## Ionisation energy, minimum direct gap and electron affinity for a set of films that contain tin

The ionisation energy, minimum direct gap and electron affinity were calculated for 8 films that contain tin. The method is HSE06. The program is VASP 6.6.1. Relaxation of the structures was done earlier, with PBEsol.

| crystal | crystal structure | film | ionisation energy (eV) | minimum direct gap (eV) | electron affinity (eV) |
|---|---|---|---|---|---|
| SnPb4TeSe4(11-20) | R3m | 6.5 Å | 4.651 | 0.91 | 3.85 |
| SiGeSn(010) | Cm | 8.3 Å, H-capped | 5.011 | 1.90 | 3.11 |
| CsRbSnF6(11-20) | P3m1 | 9.3 Å | 9.833 | 7.34 | 2.49 |
| Sn2PbSe3(11-20) | P-3m1 | 4.2 Å | 5.061 | 1.94 | 3.30 |
| Li2SnN2(11-20) | P-3m1 | 8.1 Å | 4.969 | 1.72 | 3.31 |
| GeSnTe2(010) | Cm | 6.5 Å | 4.667 | 0.78 | 4.11 |
| Mg6SiSn2(001) | Immm | 21.0 Å | 4.156 | 0.47 | 3.68 |
| Ge3Sn(10-10) | P-3m1 | 14.4 Å, H-capped | 4.576 | 0.79 | 3.78 |

The minimum direct gap is largest for CsRbSnF6(11-20) (7.34 eV) and smallest for Mg6SiSn2(001) (0.47 eV). The minimum direct gap and the ionisation energy tend to rise together. A larger minimum direct gap mostly goes with a higher ionisation energy. The tendency does not hold for SnPb4TeSe4(11-20) and GeSnTe2(010). The minimum direct gap of SnPb4TeSe4(11-20) is larger (0.91 eV, against 0.78 eV for GeSnTe2(010)). Its ionisation energy is lower (4.651 eV, against 4.667 eV).